Results for crystals of space group P6_3mc: volume per atom and band gap

This report covers 6 crystals of space group P6_3mc. For each of them I calculated the volume per atom and band gap with r2SCAN+rVV10 in VASP, and the table gives the values.

| crystal | volume per atom (Å³) | band gap (eV) |
|---|---|---|
| SrSnO3 | 16.0 | 3.01 |
| SnTeSe | 27.9 | 0.00 |
| TiTe2 | 28.0 | 0.00 |
| LiZnSb | 20.0 | 0.78 |
| Li2SeS | 17.6 | 0.78 |
| VBiC2 | 17.2 | 0.25 |

I see a general tendency for a larger volume per atom to go with a smaller band gap. I note an exception in LiZnSb compared with VBiC2: its volume per atom is larger (20.0 Å³ versus 17.2 Å³), while its band gap is larger (0.78 eV versus 0.25 eV).